Table of maximum gap near the Fermi level and defect formation energy for point defects in crystals that contain gallium

The table lists maximum gap near the Fermi level and defect formation energy for 18 point defects in crystals that contain gallium, calculated with PBE in VASP 6.6.1.

```
crystal      crystal structure                                                                 defect  max. gap near the Fermi level (eV)  defect formation energy (eV)
Ga2TeSe                      –                             Se-on-Te antisite, sheet, cell of 36 atoms                                 1.3                         -0.58
GaBO3                     R-3c                                     Ga-on-B antisite, cell of 40 atoms                                 3.5                          3.35
AlGaSbAs                   R3m                                    Al-on-As antisite, cell of 28 atoms                                 0.5                          2.66
Al5GaAs6                  Pmm2                                      Cu interstitial, cell of 25 atoms                                 0.9                          1.82
GaInO3                     R32                                    In-on-Ga antisite, cell of 40 atoms                                 1.4                          0.69
GaAlN2                  Pmc2_1                              N vacancy (site 1 of 2), cell of 31 atoms                                 2.2                          4.58
Ga2In2AsN3                  Pm                                           As vacancy, cell of 31 atoms                                 0.3                          1.46
Al3Ga2In3N8               P3m1                      Ga-on-In antisite (site 1 of 3), cell of 48 atoms                                 0.5                         -1.58
Al3GaO6                     R3                      Ga-on-Al antisite (site 2 of 3), cell of 70 atoms                                 4.5                          3.11
AlGa5P6                     Cm                                      Cu interstitial, cell of 25 atoms                                 0.7                          1.93
AlGa4P5                     Cm                                       P interstitial, cell of 31 atoms                                 0.7                          3.20
GaInAsP                   C222  In vacancy, −2.4% biaxial strain in the (110) plane, cell of 31 atoms                                 0.3                          2.99
AlGa4InN6                 P3m1                             Ga vacancy (site 2 of 4), cell of 35 atoms                                 0.4                          6.86
GaAlAs2                 Pmc2_1                                    Al-on-Ga antisite, cell of 32 atoms                                 0.9                         -0.30
AlGaInN3                  Pmm2                             In vacancy (site 2 of 2), cell of 23 atoms                                 0.4                          5.32
Al2GaInO6                   R3                                    Al-on-In antisite, cell of 40 atoms                                 3.0                         -3.49
ScGaO3                      Cm                    O vacancy (next to 1 Ga and 2 Sc), cell of 29 atoms                                 1.8                          5.20
Ga2SeS                       –                                    Se vacancy, sheet, cell of 35 atoms                                 1.0                          2.41
```

The defect formation energy ranges from -3.49 eV for the Al-on-In antisite in Al2GaInO6 to 6.86 eV for the Ga vacancy in AlGa4InN6. Here the maximum gap near the Fermi level says little about the defect formation energy. The defects are neutral, and their energies refer to atoms exchanged with the pure elements.